Films with (100) faces compared by electron affinity, ionisation energy and minimum direct gap

Below are the electron affinity, ionisation energy and minimum direct gap of 8 films with (100) faces. Each value comes from a PBE0 calculation carried out in the unnamed plane-wave code. The crystal structures had been relaxed beforehand with a different method, r2SCAN.

| crystal | crystal structure | film | electron affinity (eV) | ionisation energy (eV) | minimum direct gap (eV) |
|---|---|---|---|---|---|
| GaAlN2(100) | P-4m2 | 7.9 Å | 2.8 | 6.62 | 4.096 |
| SrBiClO2(100) | Cmcm | 11.4 Å | 3.6 | 7.21 | 3.582 |
| Sr2GaSbO6(100) | I4/m | 11.0 Å | 4.1 | 7.41 | 3.330 |
| In3AsP2(100) | Imm2 | 4.2 Å | 3.0 | 6.08 | 3.125 |
| ZrSO(100) | P4/nmm | 10.7 Å | 3.8 | 6.89 | 3.111 |
| MgCdHg3S5(100) | Imm2 | 8.3 Å | 4.0 | 6.72 | 2.700 |
| Ga2In3As5(100) | Imm2 | 6.3 Å | 4.1 | 5.68 | 1.828 |
| FeAs2(100) | Pnnm | 7.9 Å | 4.6 | 5.05 | 0.418 |

On the whole, the electron affinity is smaller where the minimum direct gap is larger, although the rule is not strict. Sr2GaSbO6(100) and ZrSO(100) provide a counterexample. The minimum direct gap of Sr2GaSbO6(100) is larger (3.330 eV against 3.111 eV), but the electron affinity of Sr2GaSbO6(100) is larger (4.1 eV against 3.8 eV). Although the minimum direct gap of In3AsP2(100) (3.125 eV) is close to that of ZrSO(100) (3.111 eV), their electron affinities differ clearly: 3.0 eV against 3.8 eV. At 4.096 eV, the minimum direct gap of GaAlN2(100) is the largest in the table. At the other end stands FeAs2(100), whose minimum direct gap of 0.418 eV is the smallest. The mean minimum direct gap is 1.790 eV for the 3 crystals that contain arsenic and 3.364 eV for those that do not.